**Point defects in crystals that contain molybdenum, density of states near the Fermi level and substitution energy**

The table holds the density of states near the Fermi level and substitution energy of 10 point defects in crystals that contain molybdenum. All values are my own calculations with r2SCAN, run in GPAW 26.7.0.

```
crystal      crystal structure                      defect  DOS within 0.4 eV of the Fermi level (states/eV per atom)  substitution energy (eV)
GaMo3                    Pm-3n  Al-doped, cell of 32 atoms                                                       0.43                     −0.26
WMo2C3                   P-6m2  Nb-doped, cell of 24 atoms                                                       0.24                     −0.17
Ti2NbMoN4                P-3m1   W-doped, cell of 32 atoms                                                       0.57                      0.29
Ni2MoSi3                   R3m  Sb-doped, cell of 24 atoms                                                       0.49                      1.45
W2MoC3                   P-6m2   P-doped, cell of 24 atoms                                                       0.16                      1.09
TiMoC2                    R-3m   V-doped, cell of 28 atoms                                                       0.34                     −0.99
NiPt4Mo2Si5                 Pm  Sb-doped, cell of 24 atoms                                                       0.42                      0.68
ZrMo2              cubic Laves   Y-doped, cell of 24 atoms                                                       0.62                      0.91
Mo                         bcc  Re-doped, cell of 32 atoms                                                       0.63                      0.05
ReMoTe2S2                 Imm2  In-doped, cell of 24 atoms                                                       0.37                      1.18
```

In this set the density of states near the Fermi level does not follow the substitution energy in any clear way. I treat the defects as neutral and give their energies for atoms exchanged with the pure elements.